Calculated density and volume per atom across crystals of space group P6/mmm that contain gold

The table lists the density and volume per atom of 7 crystals of space group P6/mmm that contain gold, which we calculate with PBEsol in VASP.

```
crystal   density (g/cm³)  volume per atom (Å³)
SrAu5                14.4                20.657
CaAu5                14.1                20.075
NaAu5                14.0                19.965
RbAu5                13.9                21.282
KAu5                 13.6                20.779
EuAg2Au3             13.1                20.255
AuC6                  5.2                12.175
```

At 21.282 Å³, the volume per atom of RbAu5 exceeds that of every other crystal here, and at 12.175 Å³, the volume per atom of AuC6 falls below all the rest. We find no clear link between the volume per atom and the density in this set. Density follows from two quantities: the mean atomic mass in u and the volume per atom in Å³. Their ratio, times 1.6605, is the density in g/cm³. The volume per atom grows at every step of the series NaAu5 19.965 Å³, KAu5 20.779 Å³, RbAu5 21.282 Å³.